**Values of volume per atom, maximum atomic spin moment and formation energy across crystals that contain vanadium**

Below are calculated volume per atom, maximum atomic spin moment and formation energy for 7 crystals that contain vanadium. The method throughout is PBE+U, and the code is VASP. We list the mean atomic mass for reference only, since it comes from the formula and not from the calculations.

| crystal | structure | volume per atom (Å³) | mean atomic mass (u) | max. spin moment of an atom (μB) | formation energy (eV/atom) |
|---|---|---|---|---|---|
| Ba4V2O7 | P2_1/c | 17.3 | 59 | 1.8 | -2.821 |
| Sr5V4NiO14 | P1 | 14.0 | 39 | 1.8 | -2.754 |
| Li4V3Cr5O16 | Cm | 10.2 | 25 | 3.0 | -2.405 |
| V2CdPb2O8 | P2_1/m | 16.8 | 58 | 0.0 | -2.000 |
| Ba2V2AgO6 | I4/mmm | 16.6 | 53 | 2.0 | -2.001 |
| YV3ZnO8 | Cc | 12.2 | 33 | 1.9 | -2.694 |
| NaV3AlO8 | Cm | 10.9 | 25 | 1.1 | -2.616 |

Do not look for a trend between the volume per atom and the formation energy here, because the table does not show one.